# A comparison of change in volume per atom and distance to the site's neighbours across point defects in crystals that contain zirconium

Calculations with SevenNet-l3i5 in SevenNet provide the change in volume per atom and distance to the site's neighbours of the 15 point defects in crystals that contain zirconium shown in the table below.

```
crystal    crystal structure                      defect  change in volume (%)  mean distance to neighbours (Å)
ZrHf3O8                P-4m2  Ge-doped, cell of 24 atoms                 -3.03                           1.9567
ZrHf2C3                P-3m1   W-doped, cell of 24 atoms                 -1.91                           2.2607
ZrSi                    Pnma                     6.25% W                 -1.78                           2.7019
ZrTi2H3                 Ama2  Sn-doped, cell of 24 atoms                 -1.50                           2.9702
ZrTi2Ga4              I4/mmm  Ta-doped, cell of 28 atoms                 -1.01                           2.7535
ZrCuSiP               P4/nmm  Co-doped, cell of 32 atoms                 -0.75                           2.4411
Sr2ZrTiO6               I4/m  Ta-doped, cell of 40 atoms                 -0.61                           2.0122
Zr2SeO3                 Pmm2  Hf-doped, cell of 24 atoms                 -0.40                           2.1307
ZrTa4C5                 C2/m  Mo-doped, cell of 30 atoms                 -0.35                           2.2530
Zr2SN2              P6_3/mmc                    12.5% As                  0.48                           3.0010
ScZr3N4                Pm-3m   C-doped, cell of 32 atoms                  0.59                           2.2815
Zr2HfTiO8                 P2   F-doped, cell of 48 atoms                  0.68                           2.2614
Zr3HfO8                 Pmm2                     6.25% N                  0.91                           2.1073
ZrTiSeC                  R3m  Te-doped, cell of 28 atoms                  1.96                           2.8309
ZrHfAl4C5                R3m   P-doped, cell of 33 atoms                  3.13                           2.2948
```

No clear relation between the change in volume per atom and the distance to the site's neighbours is evident in this table. The change in volume per atom ranges from -3.03 % for Ge-doped ZrHf3O8 to 3.13 % for P-doped ZrHfAl4C5.